Below are band gap and mean nearest-neighbour distance of 14 films that contain zinc. We calculated them with GPAW 26.7.0 at the PBE level.

\begin{tabular}{lrrrr}
\hline
crystal & crystal structure & film & band gap (eV) & mean nearest-neighbour distance (Å) \\
\hline
ZnAl(11-20) & R-3m & 4.3 Å & 0.0 & 2.77 \\
ZnAg2(0001) & – & 7 Å, Ag at the surface & 0.0 & 2.63 \\
YZn2Cu3(110) & – & 7 Å, Zn at the surface & 0.0 & 2.71 \\
ZnHgS2(11-20) & R3m & 6.0 Å & 1.5 & 2.35 \\
ZnInNiSb(11-20) & P3m1 & 8.5 Å & 0.0 & 2.55 \\
ZnGeAs2(110) & I-42d & 10.2 Å & 0.4 & 2.45 \\
ZnO(10-10) & wurtzite & 14.2 Å & 0.8 & 1.95 \\
Li2Zn2AsP(11-20) & R3m & 4.1 Å & 1.5 & 2.43 \\
Zn3SO2(100) & Imm2 & 5.2 Å & 1.9 & 1.98 \\
LiZn(111) & Fd-3m & 7.1 Å & 0.0 & 2.58 \\
Zn3InCd2(11-20) & – & 9 Å, In at the surface & 0.0 & 2.74 \\
BaZn2(001) & Imma & 10.2 Å & 0.0 & 2.86 \\
Ta6Zn2Ga7(100) & – & 10 Å, Zn at the surface & 0.0 & 2.71 \\
ZnSnO3(001) & C2/m & 6.0 Å & 1.9 & 1.95 \\
\hline
\end{tabular}

A larger mean nearest-neighbour distance mostly goes with a smaller band gap here. An example against the trend: ZnHgS2(11-20) has a mean nearest-neighbour distance of 2.35 Å, ZnO(10-10) one of 1.95 Å. The band gap of ZnHgS2(11-20) is 1.5 eV, which is larger than 0.8 eV for ZnO(10-10). ZnO(10-10) and Zn3SO2(100) have nearly the same mean nearest-neighbour distance, 1.95 Å and 1.98 Å. Their band gap differs clearly: 0.8 eV against 1.9 eV.